# A comparison of mean nearest-neighbour distance and surface energy across films that contain cadmium

Listed below are the mean nearest-neighbour distance and surface energy of 12 films that contain cadmium, each of them calculated at the Stillinger-Weber level with LAMMPS.

```
crystal          crystal structure    film  mean nearest-neighbour distance (Å)  surface energy (J/m²)
Zn2CdS3(100)                Cmc2_1  17.8 Å                                 2.38                  1.128
ZnCdSeS(11-20)                 R3m  10.0 Å                                 2.44                  0.851
Zn4CdSe5(100)                I-4m2   8.2 Å                                 2.47                  0.902
ZnCd3Se2S2(010)                 Cm  10.4 Å                                 2.47                  0.867
ZnCdSe2(010)                Pmc2_1  14.4 Å                                 2.50                  0.715
CdS(110)               zinc blende  14.4 Å                                 2.53                  0.919
CdHgS2(11-20)                  R3m   8.3 Å                                 2.53                  0.790
Cd5Se2S3(010)                   Cm   8.4 Å                                 2.54                  0.855
CdHg2Se2S(100)              Cmc2_1  19.2 Å                                 2.57                  0.547
Cd2TeS(11-20)                  R3m   8.9 Å                                 2.60                  0.658
CdSe(11-20)               wurtzite  10.8 Å                                 2.62                  0.781
CdHg2Te3(010)                 Imm2  20.8 Å                                 2.80                  0.421
```

On the whole, crystals with a larger mean nearest-neighbour distance tend to have a lower surface energy, although the tendency is not without exceptions. An exception can be seen in CdS(110) compared with ZnCdSeS(11-20), since CdS(110) has a larger mean nearest-neighbour distance (2.53 Å as opposed to 2.44 Å) but a higher surface energy (0.919 J/m² as opposed to 0.851 J/m²). A further exception is found for Cd5Se2S3(010) and ZnCdSe2(010). Of the two, Cd5Se2S3(010) has the larger mean nearest-neighbour distance (2.54 Å against 2.50 Å), yet its surface energy of 0.855 J/m² is higher than the 0.715 J/m² of ZnCdSe2(010). Of all the crystals listed, CdHg2Te3(010) shows the largest mean nearest-neighbour distance (2.80 Å), while the smallest mean nearest-neighbour distance belongs to Zn2CdS3(100) (2.38 Å).